Sulfur-doped crystals, calculated gap between filled and empty levels and substitution energy

The table below lists the gap between filled and empty levels and substitution energy of 9 sulfur-doped crystals, calculated with r2SCAN+rVV10 in the unnamed code.

```
crystal     crystal structure                     defect  gap between filled and empty levels (eV)  substitution energy (eV)
CdGeP2                  I-42d  S-doped, cell of 32 atoms                                      0.00                     0.198
PbO2                     Pbcn  S-doped, cell of 24 atoms                                      0.02                     2.495
Y3BiO3                   C2/m  S-doped, cell of 28 atoms                                      0.46                     2.676
WMo2Te4Se2               P3m1  S-doped, cell of 63 atoms                                      0.69                    −1.198
GeBi2Te4                 R-3m  S-doped, cell of 28 atoms                                      0.85                    −0.175
GeSe                     Pnma  S-doped, cell of 32 atoms                                      1.03                    −0.218
GeSe2                   I-42d  S-doped, cell of 48 atoms                                      1.81                    −0.232
ScVO4                I4_1/amd  S-doped, cell of 36 atoms                                      2.24                     4.092
TiAl2O5                  Cmcm  S-doped, cell of 48 atoms                                      2.72                     4.836
```

Of the crystals in the table, S-doped TiAl2O5 had the highest substitution energy (4.836 eV) and S-doped WMo2Te4Se2 the lowest substitution energy (−1.198 eV). Sorting the crystals by gap between filled and empty levels did not bring the substitution energy into any clear order. We split the table into the 4 crystals that contain oxygen and the rest. Their mean substitution energies were 3.525 eV and −0.325 eV. We considered neutral defects only, with energies given for exchange of atoms with the pure elements.